# Calculated density and volume per atom for crystals of space group C2/m that contain sulfur

The table below lists the density and volume per atom of 11 crystals of space group C2/m that contain sulfur, as calculated with rev-vdW-DF2 in VASP. Unlike the other columns, the mean atomic mass is not calculated but taken from the formula.

```
crystal      density (g/cm³)  mean atomic mass (u)  volume per atom (Å³)
HfTeS                    7.0                112.72                  26.6
PbSnS2                   6.4                 97.51                  25.5
Hg3Bi2S2Cl8              5.6                 91.16                  26.8
ZrHfSe3S                 6.1                 89.78                  24.3
Cd3Bi2S2Cl8              4.7                 73.53                  26.2
Ti3Te2Se2S2              4.9                 68.98                  23.2
TaMoS4                   6.0                 67.52                  18.6
Hf2TiS6                  5.3                 66.36                  20.9
Zn3Bi2S2Cl8              4.4                 64.12                  24.0
ZrSnS4                   4.1                 56.36                  22.9
FeC2S2N2                 2.5                 24.57                  16.1
```

The volume per atom ranges from 16.1 Å³ for FeC2S2N2 to 26.8 Å³ for Hg3Bi2S2Cl8. In general, a higher mean atomic mass goes together with a larger volume per atom. TaMoS4 and Zn3Bi2S2Cl8 form an exception: with mean atomic mass values of 67.52 u and 64.12 u, the volume per atom of TaMoS4 (18.6 Å³) is smaller than that of Zn3Bi2S2Cl8 (24.0 Å³).